The table lists maximum shift of a host atom and density of states near the Fermi level for 6 point defects in crystals that contain selenium, calculated with PBE+D3(BJ) in the unnamed code.

```
crystal,crystal structure,defect,max. shift of a host atom (Å),DOS within 0.4 eV of the Fermi level (states/eV per atom)
TaMoSe2S2,P-6m2,"S vacancy, cell of 23 atoms",0.38,0.251
Hf4TiSe8S2,P3m1,"Se vacancy (site 3 of 8), cell of 44 atoms",0.29,0.264
Bi3Se4,R-3m,"N interstitial, cell of 29 atoms",0.61,0.277
Sn2TeSeS2,P3m1,"H interstitial, cell of 37 atoms",0.26,0.283
HfTaSeS3,P3m1,"S vacancy (site 1 of 3), cell of 23 atoms",0.08,0.344
NbPtSe3S,P3m1,"Nb vacancy, cell of 23 atoms",0.19,0.364
```

A higher density of states near the Fermi level generally goes with a smaller maximum shift of a host atom here, though not in every case. The tendency fails for the N interstitial in Bi3Se4 compared with the S vacancy in TaMoSe2S2. Its density of states near the Fermi level is higher (0.277 states/eV per atom against 0.251 states/eV per atom), but its maximum shift of a host atom is larger (0.61 Å against 0.38 Å).